## A table of band gaps for crystals of space group Amm2

We calculated the band gaps of 10 crystals of space group Amm2 with r2SCAN+rVV10 in VASP 6.6.1 and list the results below. All structures were first relaxed with PBE and then used for these calculations. The mean atomic mass requires no calculation, since the formula alone fixes it.

| crystal | mean atomic mass (u) | band gap (eV) |
|---|---|---|
| Al4AsP3 | 34 | 1.625 |
| ZrTi3S6O2 | 38 | 0.338 |
| Al3InP4 | 40 | 1.680 |
| Al4SbP3 | 40 | 0.644 |
| SrZrO3 | 45 | 3.948 |
| Sr2HfTiO6 | 50 | 3.150 |
| SrZr2PbO6 | 57 | 3.870 |
| Al3InAs4 | 62 | 1.477 |
| Al3InSb4 | 85 | 1.068 |
| NbW | 138 | 0.000 |

The mean atomic mass and the band gap show no clear relation in this table.